Calculated minimum direct gap and electron affinity for a set of films with (111) faces

The table below lists the minimum direct gap and electron affinity of 8 films with (111) faces, calculated with PBE in VASP 6.6.1.

```
crystal,crystal structure,film,minimum direct gap (eV),electron affinity (eV)
K2PdCl6(111),Fm-3m,5.7 Å,1.500,5.386
Ge(111),diamond,"6.7 Å, H-capped",0.569,4.080
Li4Cu2Te3(111),–,"11 Å, Cu at the surface",0.924,4.052
Si(111),diamond,"19.0 Å, H-capped",1.581,3.874
K2S(111),antifluorite,12.9 Å,2.148,1.148
BaF2(111),fluorite,14.4 Å,6.105,1.130
Li2O(111),antifluorite,13.4 Å,2.957,0.984
C(111),diamond,"16.5 Å, H-capped",2.642,0.821
```

In this set, a larger electron affinity generally comes with a smaller minimum direct gap, although the relation is not strict. BaF2(111) goes against the trend when set beside C(111). Its electron affinity is larger, 1.130 eV against 0.821 eV, while its minimum direct gap is larger, 6.105 eV against 2.642 eV. The largest minimum direct gap in the table, 6.105 eV, is found for BaF2(111). At the other end, Ge(111) has the smallest minimum direct gap, 0.569 eV. Although the electron affinity of K2S(111) (1.148 eV) is close to that of BaF2(111) (1.130 eV), their minimum direct gap differs clearly, at 2.148 eV and 6.105 eV.